# Results for crystals of space group Fm-3m: minimum direct gap, formation energy and mean nearest-neighbour distance

Computed values of the minimum direct gap, formation energy and mean nearest-neighbour distance are given for 11 crystals of space group Fm-3m. We used PBE within VASP 6.6.1.

```
crystal     minimum direct gap (eV)  formation energy (eV/atom)  mean nearest-neighbour distance (Å)
Cs3Bi                         0.535                       -0.33                               4.1213
Rb3Sb                         0.545                       -0.33                               3.8842
Cs3As                         0.916                       -0.21                               3.8974
NaScZr2O6                     0.923                       -2.69                               2.2247
Cs3Sb                         0.967                       -0.34                               4.0481
Cs2InAgCl6                    1.027                       -1.41                               2.8277
Li2AlInI6                     1.480                       -0.64                               3.1107
HfSnPb2O6                     2.515                       -1.98                               2.2394
TiSnPb2O6                     2.526                       -1.83                               2.1614
Ba2ZrHfO6                     3.303                       -3.34                               2.2780
Ba2TaAlO6                     3.532                       -2.99                               2.1717
```

The minimum direct gap reaches its maximum of 3.532 eV for Ba2TaAlO6. Its minimum, 0.535 eV, belongs to Cs3Bi. A larger minimum direct gap usually goes with a lower formation energy in this set.

The trend does not hold for Li2AlInI6 and NaScZr2O6. Li2AlInI6 has a minimum direct gap of 1.480 eV, which is larger than the 0.923 eV of NaScZr2O6. Its formation energy of -0.64 eV/atom is still higher than the -2.69 eV/atom of NaScZr2O6. Moving one element down its group gives Cs3As 0.916 eV, Cs3Sb 0.967 eV, Cs3Bi 0.535 eV. The minimum direct gap is not monotonic along this series. Averaged over the 5 crystals that contain oxygen, the minimum direct gap is 2.560 eV. The other crystals give a mean of 0.912 eV. Cs3As and NaScZr2O6 have nearly the same minimum direct gap, at 0.916 eV and 0.923 eV. Their formation energies differ clearly, at -0.21 eV/atom and -2.69 eV/atom.